Crystals of space group Ima2 that contain sulfur: lattice parameter b, lattice parameter c, density and mean nearest-neighbour distance

Using LAMMPS with Stillinger-Weber, we calculated the lattice parameter b, lattice parameter c, density and mean nearest-neighbour distance for 6 crystals of space group Ima2 that contain sulfur. The table shows what came out.

```
crystal    b (Å)    c (Å)  density (g/cm³)  mean nearest-neighbour distance (Å)
Zn2SeS     7.878  11.1008             4.68                               2.3843
CdZnS2     7.902  11.2833             4.53                               2.3898
ZnCd3SeS3  8.193  11.5836             4.94                               2.4564
CdHgS2     8.270  11.6916             6.27                               2.5294
CdHgSeS    8.416  11.9337             6.67                               2.5601
Cd3HgTe3S  8.951  12.6269             6.28                               2.6571
```

Crystals with a higher density mostly have a larger lattice parameter b as well. Zn2SeS and CdZnS2 go against this. Although Zn2SeS has the higher density of the two, 4.68 g/cm³ against 4.53 g/cm³, its lattice parameter b is smaller, 7.878 Å against 7.902 Å. The highest density belongs to CdHgSeS (6.67 g/cm³). The lowest density belongs to CdZnS2 (4.53 g/cm³).